### Minimum direct gap and mean nearest-neighbour distance of films that contain selenium

The table below lists the minimum direct gap and mean nearest-neighbour distance of 17 films that contain selenium, all calculated with PBE in VASP 6.6.1.

| crystal | crystal structure | film | minimum direct gap (eV) | mean nearest-neighbour distance (Å) |
|---|---|---|---|---|
| Zn3Se2S(11-20) | P3m1 | 6.0 Å | 2.07 | 2.3690 |
| Sn3TeSe2(11-20) | P-3m1 | 8.7 Å | 0.82 | 2.8323 |
| Zn2SeS(11-20) | P3m1 | 7.9 Å | 2.33 | 2.3361 |
| Cs2SeC2SN2(100) | – | 8 Å, Se at the surface | 3.84 | 1.8276 |
| MgCd4Se5(11-20) | R3m | 4.4 Å | 2.06 | 2.5795 |
| Zn2TeSe(11-20) | R3m | 8.4 Å | 1.67 | 2.4884 |
| ZnCdSe2(11-20) | P3m1 | 4.2 Å | 2.35 | 2.4565 |
| Mg3SnPb2Se6(010) | C2/m | 12.4 Å | 0.86 | 2.6966 |
| NaAgSe(110) | – | 10 Å, Ag at the surface | 0.57 | 2.7798 |
| Zn5Se4S(11-20) | R3m | 8.0 Å | 1.94 | 2.3929 |
| GeSnTeSe(11-20) | R3m | 8.5 Å | 0.85 | 2.7163 |
| CsRbAu2Se2(010) | Amm2 | 3.6 Å | 1.31 | 2.7905 |
| ZnBeSe2(110) | I-42d | 9.7 Å | 2.57 | 2.2687 |
| Sc2GeTe2Se2(100) | Imm2 | 8.4 Å | 0.64 | 2.6838 |
| La2Se2S(11-20) | P-6m2 | 7.0 Å | 0.81 | 2.8055 |
| MgHg2Te2Se(100) | I-4m2 | 4.6 Å | 1.22 | 2.7052 |
| Ge2SnTe2Se(11-20) | P3m1 | 8.4 Å | 0.86 | 2.7445 |

By and large, the mean nearest-neighbour distance falls as the minimum direct gap rises. Crystals whose minimum direct gap is larger tend to have a mean nearest-neighbour distance that is smaller. CsRbAu2Se2(010) goes against this: its minimum direct gap is larger than that of Sc2GeTe2Se2(100) (1.31 eV against 0.64 eV), yet its mean nearest-neighbour distance is larger (2.7905 Å against 2.6838 Å).

The 3 crystals that contain germanium have a mean minimum direct gap of 0.78 eV, against 1.74 eV for the others. The minimum direct gap is largest for Cs2SeC2SN2(100) (3.84 eV) and smallest for NaAgSe(110) (0.57 eV).